Computed mean nearest-neighbour distance, surface energy and work function of selected films with (001) faces that contain rhodium

Calculations were carried out with Quantum ESPRESSO at the PBEsol level for 6 films with (001) faces that contain rhodium. The mean nearest-neighbour distance, surface energy and work function obtained are listed below.

| crystal | crystal structure | film | mean nearest-neighbour distance (Å) | surface energy (J/m²) | work function (eV) |
|---|---|---|---|---|---|
| Co2Rh(001) | Immm | 3.8 Å | 2.3801 | 2.7 | 4.38 |
| RhRu2(001) | C2/m | 12.3 Å | 2.6002 | 2.8 | 5.07 |
| Rh3Te4(001) | C2/m | 11.8 Å | 2.5955 | 1.2 | 4.78 |
| RhRu(001) | C2/m | 12.3 Å | 2.6009 | 3.0 | 5.14 |
| RhO2(001) | rutile | 7.7 Å | 1.9006 | 2.3 | 5.45 |
| RhSn(001) | P2_13 | 7.7 Å | 2.6321 | 1.2 | 4.49 |

From the values obtained, no clear connection between the work function and the mean nearest-neighbour distance is found. The largest mean nearest-neighbour distance in the table is found for RhSn(001) (2.6321 Å), and the smallest for RhO2(001) (1.9006 Å).